## Table of crystals of space group Pm-3m with shear modulus, minimum optical phonon frequency and elastic constant C11

The following table holds shear modulus, minimum optical phonon frequency and elastic constant C11 of 12 crystals of space group Pm-3m, as computed with PBEsol in the unnamed plane-wave code.

| crystal | shear modulus (GPa) | min. optical phonon at Γ (cm⁻¹) | C11 (GPa) |
|---|---|---|---|
| Y3CdN | 62.85 | 101.1 | 175.7 |
| Ca3ZnO | 34.52 | 102.5 | 85.4 |
| Co4N | 113.26 | 107.2 | 462.9 |
| Y3MgN | 50.88 | 118.5 | 137.4 |
| Ta3WC4 | 239.79 | 122.7 | 836.7 |
| Y3MgO | 50.49 | 128.5 | 133.4 |
| Hf3TaC4 | 212.06 | 153.2 | 603.1 |
| Mg3GaN | 55.19 | 156.8 | 134.1 |
| YSc3N | 24.09 | 164.6 | 98.0 |
| LaB6 | 134.68 | 186.2 | 489.5 |
| Sc3TiN4 | 184.23 | 235.8 | 487.8 |
| Sc3ZrN4 | 177.71 | 237.6 | 485.7 |

The table shows the shear modulus mostly following the elastic constant C11: higher elastic constant C11, higher shear modulus. Compare Y3MgN with Mg3GaN: the elastic constant C11 of Y3MgN is higher (137.4 GPa against 134.1 GPa), and still its shear modulus is lower, at 50.88 GPa against 55.19 GPa.

Ta3WC4 has the highest shear modulus in the table, at 239.79 GPa, and YSc3N the lowest, at 24.09 GPa. Mean shear modulus: 47.08 GPa for the 4 crystals that contain yttrium, 143.93 GPa for all others.